## Crystals that contain vanadium: bulk modulus, Fermi velocity, volume per atom and transverse speed of sound

Calculations with PBEsol in VASP 6.6.1 supplied the bulk modulus, Fermi velocity, volume per atom and transverse speed of sound for the 16 crystals that contain vanadium listed here.

| crystal | bulk modulus (GPa) | mean Fermi velocity (×10⁵ m/s) | volume per atom (Å³) | transverse speed of sound (km/s) |
|---|---|---|---|---|
| NbV2W (Heusler) | 223.8 | 4.688 | 14.676 | 2.0 |
| VNiP (half-Heusler) | 179.9 | 1.823 | 12.974 | 2.5 |
| VWGe (I4mm) | 224.0 | 3.353 | 14.249 | 2.7 |
| VFe (CsCl type) | 235.4 | 2.823 | 11.450 | 2.8 |
| V2ReW (Heusler) | 290.5 | 6.997 | 13.854 | 3.0 |
| VMo (CsCl type) | 244.0 | 6.877 | 14.013 | 3.0 |
| VMo3 (Cmmm) | 259.8 | 6.078 | 14.756 | 3.4 |
| VMo3 (Immm) | 263.0 | 6.684 | 14.723 | 3.5 |
| V2Ga (I4/mmm) | 172.9 | 2.692 | 13.469 | 3.6 |
| VAl (Cmmm) | 153.9 | 3.740 | 13.852 | 4.2 |
| V2Al (I4/mmm) | 159.5 | 2.866 | 13.829 | 4.3 |
| VMoC (P3m1) | 261.2 | 4.699 | 11.441 | 4.5 |
| VP (NiAs type) | 186.2 | 2.579 | 12.884 | 4.7 |
| VB (rock salt) | 248.6 | 4.419 | 9.579 | 5.3 |
| NbVC2 (P4/mmm) | 315.9 | 5.150 | 10.008 | 5.6 |
| VC (rock salt) | 329.0 | 4.753 | 8.738 | 6.2 |

The spread in bulk modulus is bounded by VAl, at 153.9 GPa, and VC, at 329.0 GPa. Broadly speaking, Fermi velocity and bulk modulus increase together in this table. The tendency does not hold everywhere. For VMo, the Fermi velocity is 6.877 ×10⁵ m/s, above the 4.753 ×10⁵ m/s of VC, but the bulk modulus of VMo, 244.0 GPa, is lower than that of VC, 329.0 GPa.